### Computed band gaps for a set of crystals of space group Amm2

For 10 crystals of space group Amm2, the table reports band gaps as obtained from calculations with PBEsol. These calculations were carried out in the unnamed code. The mean atomic mass is included for reference. It is obtained from the formula rather than computed.

```
crystal	mean atomic mass (u)	band gap (eV)
YN2	38.97	0.0
ScAl3	31.48	0.0
AlRu	64.03	0.0
MgO	20.15	4.6
AlGa3Sb4	90.40	0.2
CrO3	25.00	1.6
CaCo2	52.65	0.0
RbBr	82.69	4.0
Ge7Sn	78.39	0.0
KNbO3	36.00	2.0
```

No systematic trend links the mean atomic mass to the band gap in this set. The mean band gap is 2.7 eV over the 3 crystals that contain oxygen. Over all other crystals it is 0.6 eV.